### Fluorine-doped crystals: substitution energy and density of states near the Fermi level

Here we collect 15 fluorine-doped crystals. For each one the table gives the substitution energy and density of states near the Fermi level, calculated with PBEsol using VASP.

| crystal | crystal structure | defect | substitution energy (eV) | DOS within 0.4 eV of the Fermi level (states/eV per atom) |
|---|---|---|---|---|
| V2O3 | R-3c | F-doped, cell of 40 atoms | 0.882 | 0.5 |
| HfTiW2O8 | Cmmm | F-doped, cell of 24 atoms | 0.019 | 0.4 |
| Ba2TiTaO6 | P4/mmm | F-doped, cell of 30 atoms | 0.043 | 0.2 |
| ZrN | rock salt | F-doped, cell of 32 atoms | 0.397 | 0.3 |
| Ti4C3N | Pm-3m | F-doped, cell of 32 atoms | -0.843 | 0.3 |
| NbN | NiAs type | F-doped, cell of 36 atoms | 2.104 | 0.3 |
| PtRuO4 | Cmmm | F-doped, cell of 24 atoms | 0.012 | 0.6 |
| ZrHfC2 | R-3m | F-doped, cell of 28 atoms | -3.079 | 0.2 |
| TiN | rock salt | F-doped, cell of 32 atoms | -0.216 | 0.4 |
| KLaTa2O6 | P4/mmm | F-doped, cell of 30 atoms | 1.383 | 0.3 |
| Zr4HfC2N3 | R3m | F-doped, cell of 30 atoms | -2.803 | 0.3 |
| Ti2CO | R-3m | F-doped, cell of 28 atoms | 1.507 | 0.4 |
| CsO2 | I4/mmm | F-doped, −2% biaxial strain in the (001) plane, cell of 24 atoms | -0.717 | 1.3 |
| WC | WC type | F-doped, −1.5% biaxial strain in the (0001) plane, cell of 36 atoms | 1.447 | 0.2 |
| HfTiC2 | P4/mmm | F-doped, cell of 32 atoms | -3.652 | 0.2 |

In this table there is no clear relation between substitution energy and density of states near the Fermi level. Crystals that contain hafnium (4 of them) have a mean substitution energy of -2.379 eV, whereas the other crystals average 0.545 eV. For the defect energies, atoms are exchanged with the pure elements, and the defects are neutral.